Calculated density of states near the Fermi level and mean nearest-neighbour distance for films with (100) faces

Here are the density of states near the Fermi level and mean nearest-neighbour distance I got for 14 films with (100) faces. All values were calculated in VASP with PBEsol.

| crystal | crystal structure | film | DOS within 0.2 eV of the Fermi level (states/eV per atom) | mean nearest-neighbour distance (Å) |
|---|---|---|---|---|
| VCoSi(100) | Pnma | 8.9 Å | 0.81 | 2.3073 |
| NbMo2(100) | Fmmm | 4.8 Å | 1.47 | 2.5183 |
| WP(100) | – | 8 Å, P at the surface | 0.54 | 2.4337 |
| MoGe2(100) | Pnma | 12.6 Å | 0.49 | 2.5745 |
| Ni2SiGe(100) | P2_1 | 13.7 Å | 0.41 | 2.3392 |
| GaIn2Te3(100) | C2/m | 12.8 Å | 0.39 | 2.8929 |
| Co6Ir(100) | C2/m | 12.4 Å | 1.21 | 2.4200 |
| V3B2(100) | P4/mbm | 11.4 Å | 0.62 | 2.0356 |
| FeCoNi(100) | I4mm | 6.1 Å | 1.03 | 2.3710 |
| In5Bi2Sb3(100) | – | 14 Å, Bi at the surface | 0.45 | 3.0103 |
| CoNiSi(100) | Pnma | 4.9 Å | 1.14 | 2.2686 |
| ZrNiSi2(100) | Pmn2_1 | 3.9 Å | 0.44 | 2.4052 |
| NiRhAs(100) | P4/nmm | 8.9 Å | 0.54 | 2.3511 |
| W2SO3(100) | – | 10 Å, S at the surface | 0.37 | 1.9992 |

Plotting the density of states near the Fermi level against the mean nearest-neighbour distance for these crystals gave no clear pattern. A close pair in mean nearest-neighbour distance was FeCoNi(100) and ZrNiSi2(100), at 2.3710 Å and 2.4052 Å. Their density of states near the Fermi level was not close at all: 1.03 states/eV per atom and 0.44 states/eV per atom. The lowest density of states near the Fermi level belonged to W2SO3(100) (0.37 states/eV per atom) and the highest density of states near the Fermi level to NbMo2(100) (1.47 states/eV per atom). For the 4 crystals that contain cobalt, the density of states near the Fermi level averaged 1.05 states/eV per atom, compared with 0.57 states/eV per atom for the remaining ones.